Calculated volume per atom and density of crystals that contain phosphorus

Below are 9 crystals that contain phosphorus. Their volume per atom and density were calculated using MACE-MPA-0 as implemented in MACE. Unlike the other columns, the mean atomic mass comes straight from the formula rather than from the calculations.

```
crystal	structure	volume per atom (Å³)	mean atomic mass (u)	density (g/cm³)
Bi6Sb2AsPCl2O8	P1	20.37	90.1	7.35
TaNb2P3	Fdd2	15.52	76.6	8.20
BaMnAsP	I4/mmm	21.81	74.5	5.67
Nb3P2C	P-3m1	14.62	58.8	6.68
BaLiGaP2	I-4m2	21.93	55.2	4.18
AlGa2P3	I-4m2	20.84	43.2	3.44
Ca4P2O	I4/mmm	22.23	34.0	2.54
Al2Ga2PN3	Amm2	13.21	33.3	4.19
Al4GaP5	Cm	20.74	33.3	2.66
```

The highest density belongs to TaNb2P3 (8.20 g/cm³), the lowest density to Ca4P2O (2.54 g/cm³). Crystals with a higher density tend to have a higher mean atomic mass as well. The tendency does not hold for Al2Ga2PN3 against AlGa2P3: the density is higher for Al2Ga2PN3 (4.19 g/cm³ against 3.44 g/cm³), whereas its mean atomic mass is lower (33.3 u against 43.2 u). AlGa2P3 is less dense than Al2Ga2PN3 despite its heavier atoms, because they take up more room (20.84 Å³ per atom against 13.21 Å³).